# Table of work function and density of states near the Fermi level for films that contain tungsten

The table lists the work function and density of states near the Fermi level of 7 films that contain tungsten, calculated with RPBE in SIESTA. Before these calculations, each structure was relaxed with PBEsol.

| crystal | crystal structure | film | work function (eV) | DOS within 0.2 eV of the Fermi level (states/eV per atom) |
|---|---|---|---|---|
| WMoSi4(100) | C2/m | 3.9 Å | 4.33 | 1.1 |
| RuWO4(100) | Cmmm | 10.1 Å | 5.36 | 0.6 |
| WSnO4(100) | Cmmm | 13.6 Å | 5.84 | 0.3 |
| W2C(010) | Pbcn | 9.1 Å | 3.85 | 0.5 |
| W2MoSi6(100) | C2/m | 7.8 Å | 4.33 | 0.5 |
| WGe2(110) | I4/mmm | 7.0 Å | 4.07 | 0.6 |
| CoW2B2(100) | Immm | 4.7 Å | 4.21 | 0.8 |

WMoSi4(100) has the highest density of states near the Fermi level in the table (1.1 states/eV per atom), WSnO4(100) the lowest density of states near the Fermi level (0.3 states/eV per atom). In this table, the work function does not follow the density of states near the Fermi level in any clear way.